Calculations with HSE06@PBE in GPAW gave the band gaps of 8 crystals that contain hafnium, which are listed in the table. The crystal structures had been relaxed with r2SCAN before these calculations. Mean atomic masses were taken from the chemical formulas, not from the calculations.

| crystal | structure | mean atomic mass (u) | band gap (eV) |
|---|---|---|---|
| SrHfO2 | R3m | 74.5 | 0.93 |
| ZrHfSn2O6 | P4mm | 60.3 | 2.20 |
| HfSiGe4N8 | R3m | 43.5 | 3.16 |
| HfSn2Pb3O9 | Cmmm | 78.8 | 3.82 |
| HfSi3Ge2N8 | Pm | 37.1 | 3.98 |
| Hf4ZnCdO10 | Amm2 | 65.7 | 5.26 |
| ZrHfO4 | P-42_1m | 55.6 | 5.70 |
| HfO2 | P4_2/nmc | 70.2 | 6.55 |

In this set, the mean atomic mass did not follow the band gap in any clear way.